**Crystals of space group P3m1: elastic constant C44, density and elastic constant C11 from calculation**

Each of the 9 crystals of space group P3m1 in this table has its elastic constant C44, density and elastic constant C11 from a PET-OMat-S calculation run in UPET.

| crystal | C44 (GPa) | density (g/cm³) | C11 (GPa) |
|---|---|---|---|
| CoNi2PtSi2 | 54.5 | 10.032 | 322 |
| Co2CuAg | 38.5 | 9.267 | 239 |
| NiCuSnBi | 42.6 | 9.587 | 126 |
| HfTa2SiC2 | 31.0 | 12.030 | 323 |
| CdSnP2 | 21.3 | 4.576 | 80 |
| CuAgSnBi | 18.6 | 8.949 | 76 |
| Hg8Te3Se4S | 11.3 | 7.434 | 56 |
| LaLuO3 | 60.9 | 8.175 | 202 |
| MgSiAs2 | 20.8 | 3.399 | 63 |

No other crystal in the table reaches the density of HfTa2SiC2, 12.030 g/cm³, and none falls below that of MgSiAs2, 3.399 g/cm³. Sorting the table by elastic constant C11 reveals a broad trend: crystals with a higher elastic constant C11 mostly have a higher density too. The rule does not hold for every pair. Co2CuAg has a higher elastic constant C11 than NiCuSnBi (239 GPa against 126 GPa), yet a lower density (9.267 g/cm³ against 9.587 g/cm³).